**A table of effective hole mass, minimum direct gap and effective electron mass for crystals that contain tin**

This table gives calculated effective hole mass, minimum direct gap and effective electron mass for 10 crystals that contain tin. The calculations used PBE and were run in FLEUR. The structures come from an earlier relaxation with PBEsol.

```json
[
  {"crystal": "Si7Ge8Sn (P-4m2)", "hole mass (mₑ)": 0.1, "minimum direct gap (eV)": 0.314, "electron mass (mₑ)": 0.304},
  {"crystal": "Si5Sn3 (P-43m)", "hole mass (mₑ)": 0.2, "minimum direct gap (eV)": 0.621, "electron mass (mₑ)": 0.172},
  {"crystal": "ZnSnSeS (P3m1)", "hole mass (mₑ)": 0.3, "minimum direct gap (eV)": 0.727, "electron mass (mₑ)": 0.135},
  {"crystal": "Mg2SnS3 (Immm)", "hole mass (mₑ)": 0.2, "minimum direct gap (eV)": 1.113, "electron mass (mₑ)": 0.392},
  {"crystal": "Li2SnO2 (P-3m1)", "hole mass (mₑ)": 1.0, "minimum direct gap (eV)": 1.160, "electron mass (mₑ)": 0.527},
  {"crystal": "Na2SnAs2S6 (P-3)", "hole mass (mₑ)": 1.1, "minimum direct gap (eV)": 1.562, "electron mass (mₑ)": 0.388},
  {"crystal": "HfSnO3 (cubic perovskite)", "hole mass (mₑ)": 0.4, "minimum direct gap (eV)": 1.764, "electron mass (mₑ)": 0.246},
  {"crystal": "ZrSnO3 (P4mm)", "hole mass (mₑ)": 0.5, "minimum direct gap (eV)": 2.109, "electron mass (mₑ)": 0.336},
  {"crystal": "SiSnC2 (R3m)", "hole mass (mₑ)": 0.4, "minimum direct gap (eV)": 2.204, "electron mass (mₑ)": 0.318},
  {"crystal": "TiSnPb2O6 (Fm-3m)", "hole mass (mₑ)": 0.5, "minimum direct gap (eV)": 2.649, "electron mass (mₑ)": 0.291}
]
```

- The largest minimum direct gap belongs to TiSnPb2O6 (2.649 eV), the smallest minimum direct gap to Si7Ge8Sn (0.314 eV).
- There is a clear tendency here. Where the minimum direct gap is larger, the effective hole mass is usually larger too.
- The tendency does not hold for SiSnC2 and Li2SnO2. With 2.204 eV, SiSnC2 has a larger minimum direct gap than Li2SnO2 (1.160 eV), while its effective hole mass, 0.4 mₑ, is smaller than that of Li2SnO2 (1.0 mₑ).